### A comparison of band gaps across crystals with the rock-salt structure

Here we consider 14 crystals with the rock-salt structure and report their band gaps, which were calculated at the HSE06@PBE level with GPAW 26.7.0. The geometries were taken from an earlier relaxation with PBEsol. The mean atomic mass listed in the table follows from the formula alone and was not computed.

| crystal | band gap (eV) | mean atomic mass (u) |
|---|---|---|
| CsI | 4.944 | 129.91 |
| TlF | 2.884 | 111.69 |
| BaSe | 2.731 | 108.15 |
| CsBr | 5.559 | 106.41 |
| KI | 4.910 | 83.00 |
| CsH | 3.125 | 66.96 |
| LiI | 5.285 | 66.92 |
| NaBr | 5.307 | 51.45 |
| RbH | 3.824 | 43.24 |
| ZnO | 2.739 | 40.69 |
| CaO | 5.614 | 28.04 |
| NaF | 8.509 | 20.99 |
| BeS | 1.855 | 20.54 |
| LiH | 3.970 | 3.97 |

The band gap ranges from 1.855 eV for BeS to 8.509 eV for NaF. Within this table, the band gap and the mean atomic mass show no clear relation to each other. With band gaps of 2.731 eV and 2.739 eV, BaSe and ZnO are almost alike in this respect, but their mean atomic masses, 108.15 u and 40.69 u, are clearly apart.